**Crystals that contain barium: calculated effective hole mass, effective electron mass, mean nearest-neighbour distance and minimum direct gap**

The effective hole mass, effective electron mass, mean nearest-neighbour distance and minimum direct gap reported here for 9 crystals that contain barium are calculated values. I obtained them with PBE, as implemented in VASP, and list them in the table.

```
crystal                hole mass (mₑ)  electron mass (mₑ)  mean nearest-neighbour distance (Å)  minimum direct gap (eV)
Ba3AsPO8 (R3m)                   2.77                 0.5                                1.876                      4.3
Ba2LaSbO6 (R-3)                  7.35                 0.6                                2.211                      3.8
Ba3CaNb2O9 (P6_3/mmc)            2.48                 1.1                                2.167                      3.2
BaZrAl2O6 (R32)                  1.10                 0.9                                2.017                      3.1
BaLiB3S6 (Cc)                    1.82                 1.6                                1.990                      2.9
BaSrMg4As4 (P-3m1)               0.25                 0.5                                2.828                      1.4
BaTiH2Se2 (Pmm2)                 0.37                 0.7                                2.256                      0.7
Ba2NaLiBi2 (P-62m)               0.14                 0.1                                3.354                      0.4
BaAl2SnO6 (R32)                  1.21                 0.2                                2.016                      0.3
```

On the whole, the mean nearest-neighbour distance falls as the effective hole mass rises: where the effective hole mass is larger, the mean nearest-neighbour distance is mostly smaller. An exception is Ba2LaSbO6: its effective hole mass of 7.35 mₑ is larger than that of BaLiB3S6 (1.82 mₑ), but its mean nearest-neighbour distance is larger, 2.211 Å compared with 1.990 Å.